# Density of states near the Fermi level and outward shift of the neighbours of point defects in crystals that contain sulfur

For 15 point defects in crystals that contain sulfur I have computed the density of states near the Fermi level and outward shift of the neighbours with PBEsol, using the unnamed code. The results are collected in the table below.

```
crystal     crystal structure                                                                       defect  DOS within 0.4 eV of the Fermi level (states/eV per atom)  mean outward shift of neighbours (Å)
Y2CS                     R-3m                                                  C vacancy, cell of 27 atoms                                                       0.20                                 0.127
TaSn2SeS5                   –                      Sn-on-S antisite (site 3 of 3), sheet, cell of 36 atoms                                                       0.24                                 0.662
Nb3CrS6                P6_322                                   Nb vacancy (site 1 of 2), cell of 39 atoms                                                       0.27                                -0.019
Re3MoTe4S4                R3m                           Mo-on-Te antisite (next to 3 Re), cell of 48 atoms                                                       0.28                                 0.023
TaPbS2               P6_3/mmc                                           Pb-on-S antisite, cell of 32 atoms                                                       0.38                                 0.064
Zr5S8                    R-3m                                    S vacancy (4-fold site), cell of 25 atoms                                                       0.41                                 0.029
NbW2S6                      –                       S-on-W antisite (site 1 of 2), sheet, cell of 27 atoms                                                       0.43                                 0.078
NbW2Se3S3                   –                             W vacancy (site 2 of 2), sheet, cell of 26 atoms                                                       0.45                                -0.027
BaMo6S8                   R-3                                                 Mo vacancy, cell of 29 atoms                                                       0.46                                -0.043
ZnCuS2                   P3m1  Zn-on-Cu antisite, +2% biaxial strain in the (0001) plane, cell of 36 atoms                                                       0.47                                 0.067
NiS                       R3m                                           Ni-on-S antisite, cell of 30 atoms                                                       0.59                                -0.018
LaS                 rock salt                                                  S vacancy, cell of 31 atoms                                                       0.60                                 0.045
Pd4S                  P-42_1c                                           Pd-on-S antisite, cell of 40 atoms                                                       0.69                                 0.163
Co3S4                   Fd-3m                                           Co-on-S antisite, cell of 28 atoms                                                       0.72                                 0.071
Co5NiS8                 F-43m                   Ni-on-S antisite (next to 3 Co and 1 Ni), cell of 28 atoms                                                       0.77                                 0.130
```

The highest density of states near the Fermi level in the table belongs to the Ni-on-S antisite in Co5NiS8 and the lowest to the C vacancy in Y2CS. Between outward shift of the neighbours and density of states near the Fermi level the table shows no evident connection.